I ran PET-OMAD-S calculations in UPET for 6 crystals of space group Fm-3m that contain iodine, and the table gives the resulting lattice parameter a, maximum zone-centre phonon frequency without LO shift and density.

| crystal | a (Å) | max. phonon at Γ, no LO shift (cm⁻¹) | density (g/cm³) |
|---|---|---|---|
| Cs2LiSbI6 | 11.787 | 196.6 | 4.69 |
| K2AuBiI6 | 11.825 | 135.3 | 5.00 |
| Cs2SnI6 | 11.534 | 159.9 | 4.96 |
| K2InBiI6 | 12.289 | 105.2 | 4.16 |
| Na6CdI8 | 12.778 | 169.5 | 4.03 |
| Cs2HfI6 | 11.500 | 150.5 | 5.27 |

On the whole, the density runs against the lattice parameter a: where the lattice parameter a is larger, the density is usually lower. An exception is K2AuBiI6: its lattice parameter a (11.825 Å) is larger than that of Cs2LiSbI6 (11.787 Å), yet its density (5.00 g/cm³) is higher than that of Cs2LiSbI6 (4.69 g/cm³).